Here we compare 10 crystals of space group I-4 by their linear thermal expansion coefficient at 300 K and elastic constant C11. Every value comes from a PET-OMAD-S calculation in UPET 0.3.1.

| crystal | linear thermal expansion at 300 K (×10⁻⁶/K) | C11 (GPa) |
|---|---|---|
| BPO4 | 3.5 | 143.79 |
| BeSO4 | 7.2 | 83.24 |
| ZnAlGaSe4 | 10.4 | 60.46 |
| ZnAlInSe4 | 10.6 | 54.16 |
| ZnIn2Se4 | 6.8 | 46.31 |
| ZnIn2Te4 | 7.9 | 45.13 |
| AlInHgSe4 | 7.2 | 44.14 |
| In2HgSe4 | 8.6 | 39.42 |
| CdSO4 | -9.5 | 35.40 |
| In2HgTe4 | 14.6 | 32.02 |

The linear thermal expansion coefficient at 300 K ranges from -9.5 ×10⁻⁶/K for CdSO4 up to 14.6 ×10⁻⁶/K for In2HgTe4. We find no obvious pattern linking the linear thermal expansion coefficient at 300 K to the elastic constant C11 across the table. The mean linear thermal expansion coefficient at 300 K reaches 0.4 ×10⁻⁶/K in the 3 crystals that contain oxygen and 9.4 ×10⁻⁶/K in the remaining crystals.

Calculations like these say nothing about whether each crystal can be made, and some of the crystals are purely theoretical.